Below are 11 crystals that contain tantalum with their mean nearest-neighbour distance and density. The values come from calculations with PET-OMAD-S, run in UPET. Unlike the other values, the mean atomic mass follows directly from the formula.

<table>
<tr><th>crystal</th><th>mean nearest-neighbour distance (Å)</th><th>mean atomic mass (u)</th><th>density (g/cm³)</th></tr>
<tr><td>NaLiTaNbO6 (C2)</td><td>1.992</td><td>40.0</td><td>5.1</td></tr>
<tr><td>TaVO5 (I4mm)</td><td>1.798</td><td>44.6</td><td>4.4</td></tr>
<tr><td>Ti7TaSiC3 (Cm)</td><td>2.125</td><td>48.3</td><td>5.6</td></tr>
<tr><td>TaSbO5 (I4mm)</td><td>1.901</td><td>54.7</td><td>4.9</td></tr>
<tr><td>TaNb4C5 (C2/m)</td><td>2.208</td><td>61.3</td><td>9.2</td></tr>
<tr><td>Ta2NbVN4 (P3m1)</td><td>1.934</td><td>70.2</td><td>9.6</td></tr>
<tr><td>TaAl2 (Cmmm)</td><td>2.719</td><td>78.3</td><td>8.2</td></tr>
<tr><td>TaWSi4 (Cmme)</td><td>2.626</td><td>79.5</td><td>9.5</td></tr>
<tr><td>Ta2P3 (Pnma)</td><td>2.501</td><td>91.0</td><td>9.7</td></tr>
<tr><td>TaCr2 (P6_3/mmc)</td><td>2.538</td><td>95.0</td><td>11.7</td></tr>
<tr><td>TaMo7 (C2/m)</td><td>2.711</td><td>106.6</td><td>11.4</td></tr>
</table>

Crystals with a larger mean nearest-neighbour distance mostly have a higher mean atomic mass too. One exception is TaAl2 against TaCr2. TaAl2 has the larger mean nearest-neighbour distance (2.719 Å against 2.538 Å), but its mean atomic mass is lower: 78.3 u against 95.0 u. Compare TaAl2 and TaMo7. Their mean nearest-neighbour distance is almost equal (2.719 Å and 2.711 Å), but their mean atomic mass is not (78.3 u and 106.6 u). Of these crystals, TaAl2 has the largest mean nearest-neighbour distance, at 2.719 Å. TaVO5 has the smallest mean nearest-neighbour distance, at 1.798 Å.